**Product of resistivity and mean free path, minimum optical phonon frequency and mean nearest-neighbour distance of crystals of space group P6_3/mmc that contain silicon**

Calculated values of product of resistivity and mean free path, minimum optical phonon frequency and mean nearest-neighbour distance are given for 6 crystals of space group P6_3/mmc that contain silicon. The calculations used PBEsol in the unnamed code.

```json
[
  {"crystal": "LiLaSi", "resistivity × mean free path (×10⁻¹⁶ Ω m²)": 63.082, "min. optical phonon at Γ (cm⁻¹)": -95.8, "mean nearest-neighbour distance (Å)": 2.8076},
  {"crystal": "Sc2Si", "resistivity × mean free path (×10⁻¹⁶ Ω m²)": 10.450, "min. optical phonon at Γ (cm⁻¹)": 146.5, "mean nearest-neighbour distance (Å)": 2.7736},
  {"crystal": "LaZnSi", "resistivity × mean free path (×10⁻¹⁶ Ω m²)": 15.593, "min. optical phonon at Γ (cm⁻¹)": 102.4, "mean nearest-neighbour distance (Å)": 2.6849},
  {"crystal": "NaCuSi", "resistivity × mean free path (×10⁻¹⁶ Ω m²)": 8.514, "min. optical phonon at Γ (cm⁻¹)": 65.3, "mean nearest-neighbour distance (Å)": 2.5647},
  {"crystal": "CuAgSi", "resistivity × mean free path (×10⁻¹⁶ Ω m²)": 10.244, "min. optical phonon at Γ (cm⁻¹)": -46.6, "mean nearest-neighbour distance (Å)": 2.5434},
  {"crystal": "CdCuSi", "resistivity × mean free path (×10⁻¹⁶ Ω m²)": 7.722, "min. optical phonon at Γ (cm⁻¹)": -38.6, "mean nearest-neighbour distance (Å)": 2.5288}
]
```

Where the product of resistivity and mean free path is larger, the mean nearest-neighbour distance is mostly larger too. LaZnSi and Sc2Si run against this: LaZnSi has the larger product of resistivity and mean free path (15.593 ×10⁻¹⁶ Ω m² against 10.450 ×10⁻¹⁶ Ω m²), yet its mean nearest-neighbour distance is smaller, 2.6849 Å against 2.7736 Å. Splitting the table, the 3 crystals that contain copper give a mean product of resistivity and mean free path of 8.827 ×10⁻¹⁶ Ω m², and the rest give 29.708 ×10⁻¹⁶ Ω m². The product of resistivity and mean free path of LiLaSi is the largest in the table, at 63.082 ×10⁻¹⁶ Ω m², and that of CdCuSi the smallest, at 7.722 ×10⁻¹⁶ Ω m².

The table gives phonon frequencies. Imaginary frequencies appear as negative values and show that the structure is not stable in this form.